### Table of density and mean nearest-neighbour distance for crystals that contain tin

The following density and mean nearest-neighbour distance of 8 crystals that contain tin were calculated with GPAW at the PBE level. The mean atomic mass needs no calculation of the crystal and is derived from the formula alone. With PBE, calculated volumes tend to be slightly too large. The densities are correspondingly slightly too low. Whether all of these crystals can be made is beyond what such calculations show. A few exist only as computed structures.

| crystal | density (g/cm³) | mean nearest-neighbour distance (Å) | mean atomic mass (u) |
|---|---|---|---|
| AlAgSn2O6 (P4/mmm) | 6.1 | 2.150 | 46.8 |
| TaSnPbC (Pmm2) | 8.9 | 2.344 | 129.7 |
| Si4Ge3Sn (Cm) | 4.0 | 2.433 | 56.1 |
| NiAuSn8 (C222) | 8.1 | 2.753 | 120.5 |
| SnPbBiP (R3m) | 6.8 | 2.804 | 141.5 |
| MgSnTeSe (P4/mmm) | 5.3 | 2.988 | 87.4 |
| SnPb3Se2S2 (Cmmm) | 7.1 | 3.017 | 120.3 |
| SiGe2SnPb8 (I4/mmm) | 8.5 | 3.095 | 162.5 |

- In general, the density is higher where the mean atomic mass is higher.
- Compare SnPbBiP with NiAuSn8: the mean atomic mass is 141.5 u against 120.5 u, while the density is 6.8 g/cm³ against 8.1 g/cm³, so the density of SnPbBiP is lower despite its higher mean atomic mass.
- SnPbBiP is less dense than NiAuSn8 although its atoms are heavier. They take up more room, with a volume per atom of 34.7 Å³ against 24.8 Å³, and since density is mean atomic mass divided by volume per atom, this accounts for the difference.